Calculated values of net spin moment per atom, work function, density of states near the Fermi level and mean nearest-neighbour distance follow for 8 films with (101) faces. Method: PBEsol. Program: VASP 6.6.1.

| crystal | crystal structure | film | net moment per atom (μB) | work function (eV) | DOS within 0.2 eV of the Fermi level (states/eV per atom) | mean nearest-neighbour distance (Å) |
|---|---|---|---|---|---|---|
| LaFe2BiP(101) | – | 7 Å, Bi at the surface | 0.70 | 4.3 | 0.663 | 2.42 |
| CsFe2As2(101) | I4/mmm | 3.6 Å | 0.87 | 4.1 | 0.687 | 2.56 |
| FePt(101) | P4/mmm | 17.5 Å | 1.63 | 5.2 | 0.772 | 2.63 |
| FeNi(101) | P4/mmm | 10.1 Å | 1.64 | 5.0 | 0.883 | 2.45 |
| LaFe2PN(101) | – | 7 Å, N at the surface | 0.12 | 3.5 | 0.909 | 2.07 |
| TlNi2SO(101) | – | 7 Å, O at the surface | 0.11 | 4.7 | 0.936 | 2.12 |
| CoPd3Pt2(101) | – | 14 Å, Co at the surface | 0.56 | 5.1 | 1.538 | 2.64 |
| Pd3Pt2Ru(101) | – | 14 Å, Ru at the surface | 0.05 | 5.3 | 1.722 | 2.67 |

Sorting by net spin moment per atom roughly reverses the order by density of states near the Fermi level. A larger net spin moment per atom mostly means a lower density of states near the Fermi level. FeNi(101) and LaFe2BiP(101) go against this. FeNi(101) has the larger net spin moment per atom (1.64 μB against 0.70 μB), yet its density of states near the Fermi level is higher: 0.883 states/eV per atom against 0.663 states/eV per atom. Grouped by whether they contain iron: mean net spin moment per atom is 0.99 μB for the 5 that do and 0.24 μB for those that do not. The net spin moment per atom of FeNi(101) is the largest in the set (1.64 μB). The net spin moment per atom of Pd3Pt2Ru(101) is the smallest (0.05 μB).